Calculated density of states near the Fermi level, formation energy and net spin moment per atom of crystals of space group Pmn2_1

Calculations with PBE in the unnamed plane-wave code gave the density of states near the Fermi level, formation energy and net spin moment per atom of 9 crystals of space group Pmn2_1. The table below shows the results. The mean atomic mass is not a calculated result. It follows from the chemical formula.

| crystal | DOS within 0.2 eV of the Fermi level (states/eV per atom) | formation energy (eV/atom) | mean atomic mass (u) | net moment per atom (μB) |
|---|---|---|---|---|
| TiFeB2 | 0.56 | −0.6236 | 31 | 0.3 |
| MgCoAgSb | 0.57 | 0.0393 | 78 | 0.1 |
| FeMoAs2 | 0.58 | −0.1747 | 75 | 0.5 |
| InCoAgSb | 0.59 | 0.1067 | 101 | 0.1 |
| FeCoB2 | 0.60 | −0.3707 | 34 | 0.3 |
| CoAgSnSb | 0.61 | 0.1308 | 102 | 0.2 |
| MgCuO2 | 0.67 | −1.4627 | 30 | 0.2 |
| FeAgSnSb | 0.80 | 0.2092 | 101 | 0.5 |
| Mn2AlBi | 1.05 | 0.2014 | 86 | 1.4 |

- Crystals with a higher mean atomic mass mostly have a higher formation energy as well.
- InCoAgSb and Mn2AlBi are an exception. InCoAgSb has the higher mean atomic mass (101 u against 86 u). Yet its formation energy is lower, at 0.1067 eV/atom against 0.2014 eV/atom.
- The 4 crystals that contain antimony have a mean formation energy of 0.1215 eV/atom. The others have a mean of −0.4861 eV/atom.
- The formation energy ranges from −1.4627 eV/atom for MgCuO2 to 0.2092 eV/atom for FeAgSnSb.